# Calculated distance to the site's neighbours and density of states near the Fermi level for point defects in crystals that contain germanium

Calculated distance to the site's neighbours and density of states near the Fermi level for 10 point defects in crystals that contain germanium are tabulated here. Method: r2SCAN, program: unnamed code.

| crystal | crystal structure | defect | mean distance to neighbours (Å) | DOS within 0.4 eV of the Fermi level (states/eV per atom) |
|---|---|---|---|---|
| Hf3Ge2 | P4/mbm | Sc-doped, cell of 30 atoms | 2.810 | 0.59 |
| NiGe | Pnma | 25% Fe | 2.565 | 0.35 |
| ThNi2Ge2 | I4/mmm | Pb-doped, +0.75% biaxial strain in the (001) plane, cell of 25 atoms | 2.678 | 0.57 |
| Ge3Sn5 | P-43m | Al-doped, cell of 32 atoms | 2.676 | 0.10 |
| Zr2SiGe | Pmn2_1 | 25% Ga | 2.786 | 0.33 |
| Si3GeSn4 | R3m | 25% In, +1% biaxial strain in the (0001) plane | 2.799 | 0.21 |
| Si2GeC | P3m1 | As-doped, cell of 36 atoms | 2.318 | 0.18 |
| BaCo2Ge2 | I4/mmm | 10% Zn | 2.432 | 0.60 |
| FeGe2 | I4/mcm | Sb-doped, cell of 24 atoms | 2.979 | 0.41 |
| TiSiGe | Fdd2 | 12.5% Zr | 2.800 | 0.33 |

The distance to the site's neighbours is largest for Sb-doped FeGe2 and smallest for As-doped Si2GeC, at 2.979 Å and 2.318 Å. The distance to the site's neighbours and the density of states near the Fermi level show no clear relation in this table. Sc-doped Hf3Ge2 and Zr2SiGe with 25% Ga have nearly the same distance to the site's neighbours (2.810 Å and 2.786 Å), but their density of states near the Fermi level differs clearly: 0.59 states/eV per atom against 0.33 states/eV per atom.